Crystals of three elements: density and volume per atom

The table lists the density and volume per atom of 15 crystals of three elements, calculated with rev-vdW-DF2 in CP2K 2026.2. Unlike the other columns, the mean atomic mass comes directly from the formula.

```
crystal           structure  density (g/cm³)  volume per atom (Å³)  mean atomic mass (u)
RhIrW6                 Pm-3           18.694                15.524                   175
WSeS                  P-3m1            8.363                19.517                    98
GeSb2Se4              I-4m2            5.576                26.887                    90
Sn2Se3S                  Pm            5.394                25.980                    84
Ga2Ge2Se5             P-3m1            5.519                22.719                    76
W3MoS12                  P4            4.408                24.301                    65
SrSnS3                  R3m            4.057                24.765                    61
Mo3SnS8                Imm2            4.774                19.221                    55
TiSeS                   R3m            4.215                20.864                    53
NbMoS4                 Pmma            4.666                18.809                    53
WMoO5                  I4mm            4.809                17.748                    51
BaTiO3     cubic perovskite            5.956                13.003                    47
ZrTiC2                 R-3m            5.894                11.489                    41
B2AsN                  P3m1            4.637                 9.896                    28
B4AsN3                P-43m            4.262                 7.801                    20
```

At 26.887 Å³, the volume per atom of GeSb2Se4 is the largest in the table. That of B4AsN3, 7.801 Å³, is the smallest. Where the mean atomic mass is higher, the volume per atom is mostly larger too. RhIrW6 and SrSnS3 go against this: RhIrW6 has the higher mean atomic mass (175 u against 61 u), yet its volume per atom is smaller (15.524 Å³ against 24.765 Å³). The 5 crystals that contain selenium have a mean volume per atom of 23.193 Å³. The others average 16.256 Å³.